## Calculated elastic constant C33, longitudinal speed of sound, Fermi velocity and Debye temperature of crystals of two elements

Using the unnamed code at the HSE06 level, we calculated the elastic constant C33, longitudinal speed of sound, Fermi velocity and Debye temperature of 7 crystals of two elements. The results are tabulated below.

| crystal | structure | C33 (GPa) | longitudinal speed of sound (km/s) | mean Fermi velocity (×10⁵ m/s) | elastic Debye temperature (K) |
|---|---|---|---|---|---|
| PdPb | NiAs type | 145.5 | 3.178 | 10.0 | 163.3 |
| RhPb | NiAs type | 208.4 | 3.797 | 10.1 | 220.5 |
| Y2C | R-3m | 117.6 | 5.092 | 2.2 | 331.0 |
| V2In | I4/mmm | 214.3 | 6.027 | 5.5 | 467.5 |
| V2Ga | I4/mmm | 265.0 | 6.697 | 4.7 | 533.5 |
| V2Al | I4/mmm | 252.2 | 7.739 | 4.6 | 623.8 |
| Mn2Al | I4/mmm | 347.6 | 7.694 | 3.2 | 675.8 |

In terms of elastic constant C33, the extremes are Mn2Al (347.6 GPa) and Y2C (117.6 GPa). Sorting the table by elastic constant C33 shows the Debye temperature generally increasing as well, with some exceptions. The tendency does not hold for PdPb and Y2C. The elastic constant C33 is 145.5 GPa for PdPb and 117.6 GPa for Y2C, while the Debye temperature is 163.3 K and 331.0 K respectively, so the Debye temperature of PdPb is lower.